## Calculated effective electron mass and band gap of crystals of three elements

The table below lists the effective electron mass and band gap of 8 crystals of three elements, all calculated with r2SCAN in VASP. The crystal structures used here had already been relaxed with PBE, which is a different method.

| crystal | electron mass (mₑ) | band gap (eV) |
|---|---|---|
| ScTaO4 (I4_1md) | 1.0 | 3.63 |
| ZrSiO4 (F-43m) | 0.7 | 5.44 |
| LiNiF4 (Cmmm) | 1.6 | 0.36 |
| MgTiO3 (I4/mcm) | 0.8 | 2.53 |
| MgZn4O5 (R3m) | 0.2 | 1.37 |
| RbAgO (I4/mmm) | 0.6 | 1.75 |
| YGaO3 (R3c) | 0.4 | 4.09 |
| MgSbF5 (P2_1/c) | 0.9 | 4.63 |

Of the crystals in the table, LiNiF4 has the largest effective electron mass, at 1.6 mₑ, and MgZn4O5 has the smallest, at 0.2 mₑ. For these crystals, the effective electron mass and the band gap do not appear to be related in any clear way.